Reading a table of bulk modulus and Fermi velocity for crystals of the Cu3Au type that contain silver

We calculated the bulk modulus and Fermi velocity of 8 crystals of the Cu3Au type that contain silver with PBE, running the calculations in GPAW 26.7.0. The table gathers the results.

| crystal | bulk modulus (GPa) | mean Fermi velocity (×10⁵ m/s) |
|---|---|---|
| Ag3Hg | 82.09 | 11.91 |
| Ag3Au | 102.76 | 10.53 |
| MgAg3 | 78.45 | 11.96 |
| ZnAg3 | 91.27 | 11.66 |
| AlAg3 | 98.25 | 11.76 |
| VAg3 | 93.82 | 3.37 |
| HfAg3 | 103.45 | 3.35 |
| Co3Ag | 170.11 | 3.06 |

There is a tendency here, though not a strict law. A higher bulk modulus generally goes with a lower Fermi velocity. The trend breaks for Ag3Au and VAg3: Ag3Au has a higher bulk modulus (102.76 GPa, against 93.82 GPa for VAg3), but the Fermi velocity of Ag3Au is higher, at 10.53 ×10⁵ m/s against 3.37 ×10⁵ m/s.